### Crystals of space group C2/m: minimum direct gaps

This entry covers 10 crystals of space group C2/m. Their minimum direct gaps were calculated with HSE06, using VASP 6.6.1. Structures were relaxed beforehand with PBEsol. Mean atomic masses are taken from the formulas.

| crystal | mean atomic mass (u) | minimum direct gap (eV) |
|---|---|---|
| MgTa2O6 | 53.58 | 6.07 |
| Li5NbO5 | 18.87 | 4.77 |
| LiCuO2 | 25.62 | 2.75 |
| YInCu2O4 | 49.35 | 2.67 |
| NaCu7O4 | 44.32 | 2.37 |
| MgBi2O6 | 59.81 | 1.65 |
| Sc3Al2BN6 | 23.64 | 1.19 |
| Bi4PClO4 | 96.63 | 0.90 |
| Bi4PIO4 | 105.78 | 0.86 |
| Bi4PBrO4 | 101.08 | 0.86 |

Sorting by mean atomic mass roughly sorts by minimum direct gap in the opposite direction. The match is not exact. MgTa2O6 has a higher mean atomic mass than Sc3Al2BN6, at 53.58 u against 23.64 u. Yet its minimum direct gap is larger, at 6.07 eV against 1.19 eV. The 4 crystals that contain bismuth have a mean minimum direct gap of 1.07 eV. The others have a mean of 3.30 eV.